Calculated values: lattice parameter a and product of resistivity and mean free path of crystals of space group P4mm

Below, 13 crystals of space group P4mm with their lattice parameter a and product of resistivity and mean free path, each value calculated at the PBEsol level in Quantum ESPRESSO.

\begin{tabular}{lrr}
\hline
crystal & a (Å) & resistivity × mean free path (×10⁻¹⁶ Ω m²) \\
\hline
CuPtIrRu & 2.70 & 7.85 \\
AlCuIrRu & 2.85 & 9.52 \\
TiAlCu2 & 2.91 & 10.35 \\
Al3NiCuRu & 2.97 & 10.96 \\
Al3NiPtRu & 3.03 & 12.92 \\
TaAlCoRu & 3.07 & 13.82 \\
Al3NiIrRu & 2.98 & 15.15 \\
TiAlNiRu & 3.04 & 17.08 \\
TiAlPt2 & 3.39 & 17.12 \\
TaCuW2 & 3.21 & 17.19 \\
Al3NiCuIr & 2.95 & 17.64 \\
TiTaAlMo & 3.25 & 20.73 \\
Pt2SiGe & 3.46 & 21.68 \\
\hline
\end{tabular}

Of all entries, Pt2SiGe has the largest product of resistivity and mean free path, at 21.68 ×10⁻¹⁶ Ω m². CuPtIrRu has the smallest, at 7.85 ×10⁻¹⁶ Ω m². Crystals with a larger product of resistivity and mean free path tend to have a larger lattice parameter a as well, though not without exceptions. Compare Al3NiCuIr with TaAlCoRu: product of resistivity and mean free path 17.64 ×10⁻¹⁶ Ω m² against 13.82 ×10⁻¹⁶ Ω m², so Al3NiCuIr has the larger product of resistivity and mean free path. Its lattice parameter a, 2.95 Å, is still smaller than the 3.07 Å of TaAlCoRu. Mean product of resistivity and mean free path: 12.47 ×10⁻¹⁶ Ω m² for the 7 crystals that contain ruthenium, 17.45 ×10⁻¹⁶ Ω m² for the remaining ones.